Density, bulk modulus, formation energy and maximum zone-centre phonon frequency without LO shift of crystals that contain aluminium, a worked exercise

The density, bulk modulus, formation energy and maximum zone-centre phonon frequency without LO shift of 11 crystals that contain aluminium appear in the table that follows. They come from calculations with PBEsol, carried out in the unnamed plane-wave code.

```
crystal       structure  density (g/cm³)  bulk modulus (GPa)  formation energy (eV/atom)  max. phonon at Γ, no LO shift (cm⁻¹)
AlB5As2P4          P3m1            3.644               131.5                     -0.1058                                   856
ScAlBi2O6         P-6m2            7.130               155.8                     -2.1535                                   789
Al2Ga4Sb3P3          Pm            4.508                64.3                     -0.2138                                   401
Al3NiCuPt          Amm2            8.309               156.9                     -0.5034                                   369
Al2NiPt          I4/mmm            9.703               178.4                     -0.8148                                   352
Ti6Al5Ga           C2/m            4.347               121.8                     -0.4333                                   340
TiAl2Ag           P-6m2            5.421               115.1                     -0.2413                                   330
TiAlCoCu           P4mm            6.474               160.9                     -0.3727                                   324
Ta2Al5Ag         P4/mmm            7.780               136.8                     -0.1034                                   321
AlGa2In2Sb5         R3m            5.368                47.4                     -0.0784                                   311
LuAl3        Cu3Au type            5.971                86.5                     -0.4385                                   291
```

The highest bulk modulus in the table belongs to Al2NiPt, at 178.4 GPa, and the lowest to AlGa2In2Sb5, at 47.4 GPa. Crystals with a higher bulk modulus tend, on the whole, to have a higher density as well. Compare AlB5As2P4 with AlGa2In2Sb5: AlB5As2P4 has the higher bulk modulus, 131.5 GPa as against 47.4 GPa, and yet its density (3.644 g/cm³) is lower than that of AlGa2In2Sb5 (5.368 g/cm³). Splitting the table, the mean bulk modulus is 77.8 GPa for the 3 crystals that contain gallium and 140.2 GPa for the remaining ones. Calculations of this kind do not show whether all of these crystals can be made, and some of them exist only on paper.